### Point defects in crystals that contain gallium: maximum shift of a host atom and defect formation energy

The table below lists the maximum shift of a host atom and defect formation energy of 10 point defects in crystals that contain gallium, calculated with LDA in VASP 6.6.1.

```
crystal	crystal structure	defect	max. shift of a host atom (Å)	defect formation energy (eV)
GaAlSb2	R3m	Sb-on-Ga antisite, cell of 28 atoms	0.30	1.647
LaGa3Pd	I-4m2	Ga vacancy (5-fold site), cell of 24 atoms	0.65	1.638
Al2GaInO6	Cm	In-on-Al antisite (site 2 of 2), cell of 30 atoms	0.32	4.332
InGaZnO4	R3m	Ga-on-Zn antisite, cell of 28 atoms	0.10	-0.233
Ga3SbAsP	P3m1	As-on-Ga antisite (next to 3 P and 1 Sb), cell of 24 atoms	0.13	1.838
AlGa3In2Sb6	P3m1	In vacancy (site 2 of 2), cell of 35 atoms	0.52	1.607
VGaAg2Te4	I-4	Ag vacancy (site 2 of 2), cell of 31 atoms	0.22	0.110
AlGaSbAs	Pm	Al-on-As antisite (site 2 of 2), cell of 32 atoms	0.10	2.215
Ga3Sb2As	P3m1	O interstitial, +3% biaxial strain in the (0001) plane, cell of 25 atoms	0.52	-2.071
GaInSb2	P3m1	In-on-Ga antisite (site 3 of 3), cell of 36 atoms	0.15	0.015
```

No clear connection between the maximum shift of a host atom and the defect formation energy can be discerned in these data. Only neutral defects are treated, with energies defined relative to the pure elements as the source and sink of atoms.